The minimum direct gaps of 14 crystals of space group P3m1 follow. They were calculated with GPAW, using r2SCAN. The geometries come from an earlier relaxation with PBE. The mean atomic mass is taken directly from the formula.

```
crystal   minimum direct gap (eV)  mean atomic mass (u)
MgZnS2                      2.944                    38
LuScO3                      4.335                    54
La2LuYO6                    4.657                    64
GaAlP2                      2.023                    40
MgGeN2                      0.445                    31
LaScO3                      4.074                    46
GaIn2P3                     0.808                    65
LaLuO3                      4.895                    72
ZnSiN2                      1.052                    30
ZnCdTe2                     1.124                   108
AlGa3P4                     1.838                    45
NaAuCl2                     0.603                    73
SiGe2                       0.900                    58
LuYO3                       4.842                    62
```

Of all entries, LaLuO3 has the largest minimum direct gap: 4.895 eV. At the other end is MgGeN2, with 0.445 eV. Sorting by minimum direct gap gives no clear order in the mean atomic mass. Of the crystals listed, 5 contain oxygen. Mean minimum direct gap: 4.561 eV. Mean for the remainder: 1.304 eV.